### Table of mean nearest-neighbour distance and density for crystals that contain tin

For 11 crystals that contain tin, the table gives the mean nearest-neighbour distance and density as calculated with PET-OMat-S in UPET 0.3.1. Unlike the other columns, the mean atomic mass is fixed by the formula alone.

\begin{tabular}{lrrr}
\hline
crystal & mean nearest-neighbour distance (Å) & mean atomic mass (u) & density (g/cm³) \\
\hline
MnSnSbAsO8 (Cm) & 1.8472 & 41.5 & 4.9 \\
ZrSn3O8 (P2) & 2.0629 & 47.9 & 6.4 \\
Sr2TiSnO6 (Pmm2) & 2.1095 & 43.8 & 5.5 \\
Ti3SnC2 (P6\_3/mmc) & 2.2629 & 47.7 & 5.9 \\
Ti2NiSn (Ama2) & 2.5902 & 68.3 & 6.9 \\
Ni2PdSn (Heusler) & 2.6386 & 85.6 & 10.1 \\
Sn4Te3S5 (R3m) & 2.7028 & 84.8 & 5.0 \\
In3Au4Sn (Pmm2) & 2.8382 & 156.4 & 11.8 \\
Ge3SnTe4 (R-3m) & 3.0321 & 105.9 & 6.2 \\
Ba4HgSnS6 (P-3m1) & 3.0724 & 88.4 & 4.9 \\
CsSnI3 (cubic perovskite) & 3.4098 & 126.5 & 4.2 \\
\hline
\end{tabular}

At the extremes of mean nearest-neighbour distance stand CsSnI3 with 3.4098 Å and MnSnSbAsO8 with 1.8472 Å. Where the mean nearest-neighbour distance is larger, the mean atomic mass is mostly higher too. An exception is Ba4HgSnS6: its mean nearest-neighbour distance is larger than that of In3Au4Sn (3.0724 Å against 2.8382 Å), yet its mean atomic mass is lower (88.4 u against 156.4 u).